For 18 crystals of space group R-3m, the elastic constant C11, elastic constant C12, entropy at 298 K and Debye temperature were calculated with PET-OMAD-S using UPET. The results are collected in the following table.

| crystal | C11 (GPa) | C12 (GPa) | entropy at 298 K (J/(K·mol of atoms)) | elastic Debye temperature (K) |
|---|---|---|---|---|
| TlBiTe2 | 60.6 | 19 | 55.11 | 150 |
| Bi | 61.8 | 24 | 54.98 | 122 |
| CsYTe2 | 48.6 | 13 | 48.45 | 176 |
| TlBiS2 | 77.8 | 24 | 45.35 | 189 |
| Bi4S3 | 69.4 | 32 | 45.17 | 161 |
| KYTe2 | 56.2 | 15 | 44.30 | 199 |
| Ni3Pb2Se2 | 86.1 | 48 | 43.76 | 201 |
| LiYTe2 | 66.8 | 12 | 40.43 | 223 |
| NaYSe2 | 84.2 | 22 | 37.84 | 265 |
| Ba2CuClO2 | 69.3 | 39 | 34.93 | 198 |
| RbLaO2 | 180.1 | 51 | 32.19 | 405 |
| Li3In2 | 77.7 | 18 | 32.18 | 272 |
| KYS2 | 92.3 | 23 | 32.13 | 340 |
| KLaO2 | 207.6 | 48 | 28.74 | 476 |
| Li3Al2 | 103.6 | 18 | 22.81 | 588 |
| Al2PN | 206.4 | 159 | 19.28 | 581 |
| LiRhO2 | 245.0 | 117 | 17.46 | 438 |
| AlCuO2 | 293.4 | 80 | 16.82 | 599 |

There is a general tendency for the elastic constant C11 to be higher in crystals with a higher elastic constant C12. One departure from the trend concerns Ba2CuClO2 and Li3Al2. With an elastic constant C12 of 39 GPa, Ba2CuClO2 lies above Li3Al2 at 18 GPa, but its elastic constant C11, 69.3 GPa, is lower than that of Li3Al2, 103.6 GPa. The highest elastic constant C12 in the table belongs to Al2PN (159 GPa), the lowest to LiYTe2 (12 GPa).